## Crystals that contain oxygen: shear modulus and maximum zone-centre phonon frequency without LO shift

15 crystals that contain oxygen. Columns: shear modulus and maximum zone-centre phonon frequency without LO shift. Values calculated with PBEsol, run in VASP 6.6.1.

| crystal | shear modulus (GPa) | max. phonon at Γ, no LO shift (cm⁻¹) |
|---|---|---|
| WSi2O6 (C222) | 17.88 | 1132 |
| ZnSiO3 (C2/m) | 63.92 | 908 |
| NbIn2SbO8 (Cm) | 34.82 | 891 |
| NbAlO4 (P2/c) | 91.96 | 831 |
| AlInO3 (C2/m) | 66.25 | 780 |
| Mg4SiSnO8 (F-43m) | 81.34 | 778 |
| IrO2 (rutile) | 102.70 | 758 |
| AlGaCO (P3m1) | 58.67 | 657 |
| SrPt2O6 (P-31m) | 35.83 | 641 |
| Mg4ZnSnO6 (P-3m1) | 70.25 | 631 |
| Th2ZrO6 (P-3m1) | 96.32 | 593 |
| Mg3ZnO4 (C2/m) | 108.02 | 550 |
| Na2TlAgO2 (I4mm) | 10.26 | 535 |
| NaScO2 (R-3m) | 75.37 | 528 |
| Rb2K2Br2O (I4/mmm) | 8.29 | 261 |

Shear modulus and maximum zone-centre phonon frequency without LO shift show no consistent trend here. The 3 crystals that contain magnesium average 86.54 GPa in shear modulus. The others average 55.19 GPa. Calculations like these say nothing about whether each crystal can actually be made. Some of them exist only on paper.